Calculated band gaps of crystals with the fluorite structure that contain oxygen

This exercise uses 7 crystals with the fluorite structure that contain oxygen. Their band gaps come from calculations with r2SCAN in VASP. All structures were first relaxed. This was done with PBEsol. The mean atomic mass was worked out from the formula. It is not a result of the calculations.

| crystal | band gap (eV) | mean atomic mass (u) |
|---|---|---|
| RhO2 | 0.000 | 45 |
| HfO2 | 4.335 | 70 |
| SnO2 | 0.811 | 50 |
| ZrO2 | 3.937 | 41 |
| PrO2 | 0.000 | 58 |
| TiO2 | 1.555 | 27 |
| GeO2 | 0.000 | 35 |

Going down the group in TiO2 1.555 eV, ZrO2 3.937 eV, HfO2 4.335 eV, the band gap rises step by step. Compare the band gap with the mean atomic mass. No clear pattern appears.